Table of volume per atom and density for crystals that contain niobium

The table lists 6 crystals that contain niobium together with their volume per atom and density, as calculated with PBEsol+D3(BJ) in VASP 6.6.1. We did not calculate the mean atomic mass. It is simply worked out from the formula.

```
crystal           volume per atom (Å³)  mean atomic mass (u)  density (g/cm³)
NbTe (WC type)                    20.1                 110.3             9.09
NbC (rock salt)                   10.8                  52.5             8.10
NbSi (rock salt)                  16.0                  60.5             6.28
NbAs (I4_1md)                     16.6                  83.9             8.39
NbB2 (P6/mmm)                      8.9                  38.2             7.15
ScNb (WC type)                    18.9                  68.9             6.04
```

At the top end of the volume per atom column is NbTe (20.1 Å³), and at the bottom end is NbB2 (8.9 Å³). As a rough rule here, the higher the mean atomic mass, the larger the volume per atom. Compare NbAs with ScNb. The mean atomic mass is higher for NbAs (83.9 u against 68.9 u), but the volume per atom of NbAs is smaller (16.6 Å³ against 18.9 Å³).